### Crystals that contain aluminium and their density and volume per atom

PET-OMat-S calculations performed in UPET provide the density and volume per atom of the 11 crystals that contain aluminium collected here. Unlike the other columns, the mean atomic mass is determined by the formula alone and was not calculated.

\begin{tabular}{lrrrr}
\hline
crystal & structure & mean atomic mass (u) & density (g/cm³) & volume per atom (Å³) \\
\hline
AlGa3In2As6 & Cm & 76 & 4.9 & 25.654 \\
AlP & P6\_3/mmc & 29 & 2.4 & 19.852 \\
AlWBi & I4mm & 140 & 12.2 & 18.993 \\
AlCuRh & Pmmm & 64 & 6.6 & 16.219 \\
MgAlPt2 & P2\_1 & 110 & 11.8 & 15.535 \\
AlGa3In2N6 & P31m & 46 & 5.9 & 12.887 \\
Al2CoCu & Heusler & 44 & 5.9 & 12.398 \\
LaAl2PbO6 & R32 & 50 & 7.4 & 11.153 \\
CdAl2O4 & spinel & 33 & 5.0 & 10.878 \\
TaAlO4 & Pbcn & 45 & 7.3 & 10.290 \\
AlGa2BN4 & Pm & 29 & 4.9 & 9.873 \\
\hline
\end{tabular}

A higher mean atomic mass is, for most entries, accompanied by a higher density. Compared with TaAlO4, AlGa3In2As6 combines a higher mean atomic mass (76 u versus 45 u) with a lower density (4.9 g/cm³ versus 7.3 g/cm³), contrary to the tendency stated above. The volume per atom is 25.654 Å³ for AlGa3In2As6 and 10.290 Å³ for TaAlO4. This difference is sufficient to make AlGa3In2As6 the less dense crystal even though its atoms are heavier, as density is the ratio of mean atomic mass to volume per atom. AlWBi and AlP mark the two ends of the density range, at 12.2 g/cm³ and 2.4 g/cm³ respectively.

These calculations say nothing about whether all of the crystals can be made, and some exist only on paper.